Crystals that contain tin: volume per atom and density

This file holds volume per atom and density for 15 crystals that contain tin. The values come from LDA calculations run in SIESTA.

```
crystal,structure,volume per atom (Å³),density (g/cm³)
TiSnN2,R-3m,11.95,6.760
GeSnS2O2,Cmmm,15.39,5.170
ZrSnS4,P2/m,21.17,4.421
VSnSe2S2,P3m1,20.54,5.277
SnSiO4,Pmn2_1,9.85,5.924
CdSnP2,I-42d,24.69,4.928
VSnSe4,P-3m1,22.09,6.083
Ba2NbSnO6,P4/mmm,13.90,6.956
CaCuSn2O4,P4mm,14.17,5.934
GeSnS4,P2/m,20.20,4.378
GeSnSe2,Pmn2_1,24.02,6.036
CdSnO2,I4mm,17.74,6.157
Sn4Te2SeS,Pm,27.61,6.324
GeSn2Te2Se,P-3m1,27.53,6.477
Mg2SnPBr3,P4/mmm,24.62,4.221
```

Among these crystals, the volume per atom of Sn4Te2SeS is largest, at 27.61 Å³. The volume per atom of SnSiO4 is smallest, at 9.85 Å³. Knowing the density of a crystal here does not help predict its volume per atom. Each density in this data set is mean atomic mass divided by volume per atom. Masses are in u and volumes in Å³. Multiplying by 1.6605 gives g/cm³. A similar density does not mean a similar volume per atom. CaCuSn2O4 and GeSnSe2 have 5.934 g/cm³ and 6.036 g/cm³, but 14.17 Å³ and 24.02 Å³. For the 5 crystals that contain oxygen, the volume per atom averages 14.21 Å³. For the remaining crystals it averages 22.44 Å³.